Notes on volume per atom and formation energy in crystals that contain carbon

The table lists volume per atom and formation energy for 8 crystals that contain carbon, all calculated with rev-vdW-DF2 in CP2K 2026.2.

```
crystal            volume per atom (Å³)  formation energy (eV/atom)
GeSn2C (P-4m2)                     23.0                       0.676
Si6Ge3Sn2C (Cm)                    21.7                       0.285
SiGe2C (R3m)                       16.0                       0.509
Si2GeC (P-4m2)                     15.4                       0.311
TiTa3C2 (C2/m)                     13.5                      −0.705
Zr2Si4GeC5 (P3m1)                  13.2                      −0.062
Ta2Si4GeC5 (P3m1)                  12.6                       0.002
Ta2NbC3 (P-3m1)                    11.1                      −0.736
```

- GeSn2C has the largest volume per atom, at 23.0 Å³. Ta2NbC3 has the smallest, at 11.1 Å³.
- There is a general tendency here for a larger volume per atom to go with a higher formation energy.
- TiTa3C2 goes against this: its volume per atom is larger than that of Ta2Si4GeC5 (13.5 Å³ against 12.6 Å³), yet its formation energy of −0.705 eV/atom is lower than the 0.002 eV/atom of Ta2Si4GeC5.
- For the 3 entries that contain tantalum, the mean volume per atom comes to 12.4 Å³, against 17.9 Å³ for the others.